## Calculated values of volume per atom, formation energy, maximum atomic spin moment and lattice parameter c for crystals of space group P-31m that contain oxygen

The table lists the volume per atom, formation energy, maximum atomic spin moment and lattice parameter c of 11 crystals of space group P-31m that contain oxygen, calculated with PBE+U in VASP.

| crystal | volume per atom (Å³) | formation energy (eV/atom) | max. spin moment of an atom (μB) | c (Å) |
|---|---|---|---|---|
| K2Ni2Si2O7 | 11.6 | -2.348 | 1.8 | 6.61 |
| Rb2Ni2Si2O7 | 12.1 | -2.269 | 1.8 | 6.69 |
| Cs2Fe2Si2O7 | 13.6 | -2.257 | 3.8 | 6.81 |
| K2Co2Si2O7 | 11.7 | -2.253 | 2.7 | 6.66 |
| Rb2Co2Si2O7 | 12.3 | -2.178 | 2.7 | 6.73 |
| Cs2Ni2Si2O7 | 13.0 | -2.119 | 1.8 | 6.79 |
| K2Mn2Ge2O7 | 13.6 | -2.112 | 4.6 | 6.98 |
| Na2Mn2Ge2O7 | 12.9 | -2.066 | 4.6 | 6.84 |
| Cs2Mn2Ge2O7 | 14.9 | -1.989 | 4.6 | 7.14 |
| Na3LiMn2O6 | 10.4 | -1.958 | 3.2 | 5.52 |
| Cs2Ni4O7 | 13.6 | -0.942 | 2.0 | 6.97 |

The lattice parameter c tended to be larger where the volume per atom was larger, with some exceptions. The trend was broken by Cs2Fe2Si2O7 and Na2Mn2Ge2O7: although the volume per atom was larger for Cs2Fe2Si2O7 (13.6 Å³) than for Na2Mn2Ge2O7 (12.9 Å³), the lattice parameter c of Cs2Fe2Si2O7 was smaller, at 6.81 Å against 6.84 Å. The mean lattice parameter c was 6.99 Å among the 3 crystals that contain germanium and 6.60 Å among those that did not.